The table holds lattice parameter a and density for 7 crystals of the CsCl type. The values come from r2SCAN+D4 calculations run in VASP 6.6.1. Unlike the other columns, the mean atomic mass needs no calculation beyond the formula.

| crystal | a (Å) | density (g/cm³) | mean atomic mass (u) |
|---|---|---|---|
| LiCl | 3.25 | 2.05 | 21 |
| SrMg | 4.18 | 2.54 | 56 |
| LiAg | 3.13 | 6.23 | 57 |
| KBr | 3.96 | 3.20 | 60 |
| MgAg | 3.29 | 6.18 | 66 |
| LiGd | 3.75 | 5.16 | 82 |
| CaTl | 3.85 | 7.12 | 122 |

Sorting by lattice parameter a gives no recognisable order in density.